Below are the maximum atomic spin moment and gap between filled and empty levels for 18 point defects in crystals that contain oxygen. All values are my own calculations, done with PBEsol+U in SIESTA 5.4.2. Structure relaxation was done earlier, with PBEsol.

| crystal | crystal structure | defect | max. spin moment of an atom (μB) | gap between filled and empty levels (eV) |
|---|---|---|---|---|
| ZnNi3O4 | R-3m | O vacancy (next to 4 Ni and 2 Zn), cell of 31 atoms | 1.6 | 1.747 |
| BaTiO3 | Amm2 | V-doped, cell of 30 atoms | 0.9 | 0.993 |
| MgZnO2 | P3m1 | Cu-doped, cell of 36 atoms | 0.7 | 0.897 |
| MgZn3O4 | Cm | Mn-doped, −2.4% biaxial strain in the (11-20) plane, cell of 32 atoms | 4.5 | 0.485 |
| ScAlCu2O4 | P2/m | O interstitial, cell of 33 atoms | 0.4 | 0.454 |
| Si3GeO8 | C2 | F interstitial, cell of 25 atoms | 0.3 | 0.182 |
| LiMgVO4 | Cmcm | V vacancy, cell of 27 atoms | 1.3 | 0.156 |
| Ta3VO10 | Pm | 5% F | 0.6 | 0.113 |
| Ta3SbO10 | Pm | Ti-doped, cell of 28 atoms | 0.2 | 0.090 |
| ZnAg2O4 | I4_1/amd | Cu interstitial, cell of 29 atoms | 0.6 | 0.055 |
| NiS2O8 | R3 | Cl-doped, cell of 33 atoms | 1.4 | 0.030 |
| Sr2TiO4 | Immm | Ti vacancy, −0.75% biaxial strain in the (100) plane, cell of 34 atoms | 0.6 | 0.000 |
| MnWO4 | P2/c | Nb-doped, cell of 24 atoms | 4.5 | 0.000 |
| HfZn2GeO6 | R3 | Nb-doped, cell of 40 atoms | 0.6 | 0.000 |
| AlFeBi2O6 | R3 | Ru-doped, cell of 40 atoms | 4.1 | 0.000 |
| Li2CrO4 | Cmcm | Li interstitial, cell of 29 atoms | 0.6 | 0.000 |
| CaCdMo2O8 | I-4 | Ta-doped, cell of 24 atoms | 0.1 | 0.000 |
| Ba3ZrHf2O9 | P4/mmm | Fe-doped, cell of 30 atoms | 3.6 | 0.000 |

The maximum atomic spin moment and the gap between filled and empty levels do not appear to be related in any clear way here.